### Distance to the site's neighbours and change in volume per atom of point defects in crystals that contain aluminium

The table holds calculated distance to the site's neighbours and change in volume per atom for 11 point defects in crystals that contain aluminium. The method was GFN1-xTB, and the program was tblite 0.8.0.

| crystal | crystal structure | defect | mean distance to neighbours (Å) | change in volume (%) |
|---|---|---|---|---|
| AlInP2 | R3m | Ge-doped, cell of 28 atoms | 2.5528 | -0.48 |
| AlGa5As4P2 | Pmm2 | Si-doped, cell of 24 atoms | 2.3192 | 0.16 |
| Al2InAsP2 | P3m1 | 25% Se | 2.5873 | 4.61 |
| GaAlP2 | P3m1 | In-doped, cell of 36 atoms | 2.6156 | 0.67 |
| Al2GaAs2P | I-4m2 | 25% Se | 2.5720 | 5.29 |
| GaAlAs2 | Cm | Ge-doped, cell of 36 atoms | 2.5548 | 1.27 |
| AlP | zinc blende | As-doped, cell of 32 atoms | 2.4606 | -0.09 |
| AlInAsP | R3m | Zn-doped, cell of 28 atoms | 2.5110 | -0.18 |
| Al2AsP | P3m1 | Se-doped, cell of 48 atoms | 2.5204 | 1.79 |
| AlGa2As3 | I-4m2 | Zn-doped, cell of 30 atoms | 2.5535 | 0.16 |
| AlGaInAs3 | P3m1 | Si-doped, cell of 24 atoms | 2.3187 | -1.94 |

As a rule, the distance to the site's neighbours is larger in the crystals whose change in volume per atom is larger. The rule is not strict. Not every pair follows the trend. Take Si-doped AlGa5As4P2 and Ge-doped AlInP2, with a change in volume per atom of 0.16 % and -0.48 %. The distance to the site's neighbours values are 2.3192 Å and 2.5528 Å. So the distance to the site's neighbours of Si-doped AlGa5As4P2 is smaller, against the trend. Of all the crystals, In-doped GaAlP2 has the largest distance to the site's neighbours. It is 2.6156 Å. At the other end stands Si-doped AlGaInAs3, with 2.3187 Å.